# Computed maximum atomic spin moments across crystals of four elements

Calculations with PW91 in VASP 6.6.1 give the maximum atomic spin moments shown here. The set holds 12 crystals of four elements. All structures come from an earlier relaxation with PBEsol. Mean atomic mass needs no calculation. The formula alone gives it.

```
crystal       structure  max. spin moment of an atom (μB)  mean atomic mass (u)
LiFe6SiGe3          R3m                               1.6                 53.45
LiFe6Si2Ge2         R3m                               1.6                 49.40
MnAl2ReSn2        P-4m2                               2.6                 88.76
Ba2RuPbO6        P4/mmm                               1.8                 67.89
ZrCrCN             P3m1                               1.6                 42.31
TiNbV2S8             Pm                               0.6                 41.59
VAlAsN             P3m1                               1.8                 41.71
LiFe6Si3Ge          R3m                               1.5                 45.35
HfTiW2O8           P2/m                               0.3                 60.17
Fe3Ag4Pd3Pt2       P2/m                               3.1                109.04
MnCo4Ni2Pt       I4/mmm                               2.9                 75.39
HfTiV2O8           C222                               0.9                 38.02
```

At the top of the range is Fe3Ag4Pd3Pt2, with the largest maximum atomic spin moment: 3.1 μB. At the bottom is HfTiW2O8, with 0.3 μB. There is a tendency here. Crystals with a larger maximum atomic spin moment mostly show a higher mean atomic mass too. Not every crystal fits. VAlAsN has a larger maximum atomic spin moment than HfTiW2O8 (1.8 μB against 0.3 μB), but a lower mean atomic mass (41.71 u against 60.17 u).